### Maximum gap near the Fermi level and maximum atomic spin moment for point defects in crystals that contain fluorine

Below are maximum gap near the Fermi level and maximum atomic spin moment for 9 point defects in crystals that contain fluorine. The values were computed with LAK, using VASP 6.6.1. Before these calculations, all structures had been relaxed with r2SCAN.

```
crystal,crystal structure,defect,max. gap near the Fermi level (eV),max. spin moment of an atom (μB)
MgF2,P4_2/mnm,"In-doped, cell of 24 atoms",4.9,0.5
RbNaF2,R-3m,"F vacancy, cell of 27 atoms",5.2,0.0
K2NaAlF6,Fm-3m,"K vacancy, cell of 39 atoms",8.0,0.0
BaLiF3,cubic perovskite,"F interstitial, cell of 41 atoms",5.3,0.4
KMgF3,cubic perovskite,25% Cu,4.6,0.8
NaIO2F2,Cmcm,"Hg-doped, cell of 24 atoms",2.3,0.5
MnF2,P4_2/mnm,"Ni-doped, cell of 24 atoms",2.6,4.6
CrF3,R-3c,"Zn-doped, cell of 32 atoms",2.4,2.8
CaMgF4,P4/mmm,"Ag-doped, cell of 24 atoms",5.2,0.6
```

Maximum gap near the Fermi level: maximum 8.0 eV (the K vacancy in K2NaAlF6), minimum 2.3 eV (Hg-doped NaIO2F2). In most cases, the larger the maximum gap near the Fermi level, the smaller the maximum atomic spin moment. One exception: KMgF3 with 25% Cu, with maximum gap near the Fermi level 4.6 eV, has a maximum atomic spin moment of 0.8 μB, while Hg-doped NaIO2F2, with maximum gap near the Fermi level 2.3 eV, has 0.5 μB. So KMgF3 with 25% Cu has the larger maximum gap near the Fermi level but its maximum atomic spin moment is larger.